Films that contain sulfur: surface energy and band gap

The table below lists the surface energy and band gap of 9 films that contain sulfur. All values were calculated with PBE using the unnamed plane-wave code.

```
crystal,crystal structure,film,surface energy (J/m²),band gap (eV)
CoMo2S4(001),C2/m,5.4 Å,1.59,0.000
LaAgSO(100),P4/nmm,16.4 Å,0.78,1.117
NaLuSeS(100),I4_1md,11.2 Å,0.31,2.303
MgZn3Se2S2(11-20),P3m1,8.0 Å,0.31,2.331
Zn4Te2SeS(010),Cm,6.3 Å,0.27,1.912
Cd6TeSe2S3(10-10),P31m,6.5 Å,0.27,1.771
Zn3Cd2Te2S3(11-20),R3m,6.3 Å,0.19,1.701
CdHgSeS(11-20),P3m1,8.6 Å,0.18,1.195
AuPS4(100),I-4,16.4 Å,-0.27,0.260
```

Among the crystals in the table, CoMo2S4(001) has the highest surface energy (1.59 J/m²), and AuPS4(100) has the lowest surface energy (−0.27 J/m²). For these crystals the band gap does not follow the surface energy in any clear way.